This table contains calculated values of the mean nearest-neighbour distance, transverse speed of sound and density for 6 crystals that contain hafnium. The calculations were made with PBE in the unnamed code.

| crystal | structure | mean nearest-neighbour distance (Å) | transverse speed of sound (km/s) | density (g/cm³) |
|---|---|---|---|---|
| Hf3GeO8 | C2 | 1.8654 | 2.081 | 3.6 |
| ZrHfTiGeO8 | I-4 | 1.8807 | 2.843 | 6.6 |
| Hf2SiGeO8 | Cmmm | 1.8892 | 3.977 | 7.5 |
| BaSrHfTiO6 | Pmm2 | 2.1230 | 3.526 | 6.6 |
| Zr2HfO6 | Immm | 2.2087 | 3.737 | 7.6 |
| Hf3TiS8 | Pmm2 | 2.4326 | 1.514 | 4.4 |

Crystals with a higher density tend to have a higher transverse speed of sound as well. Zr2HfO6 does not follow this tendency. Compared with Hf2SiGeO8, it has the higher density (7.6 g/cm³ against 7.5 g/cm³), but the lower transverse speed of sound (3.737 km/s against 3.977 km/s). Among the crystals listed, the transverse speed of sound is highest for Hf2SiGeO8 at 3.977 km/s and lowest for Hf3TiS8 at 1.514 km/s.

Slightly too low densities are to be expected with PBE, since it usually gives volumes slightly larger than measured.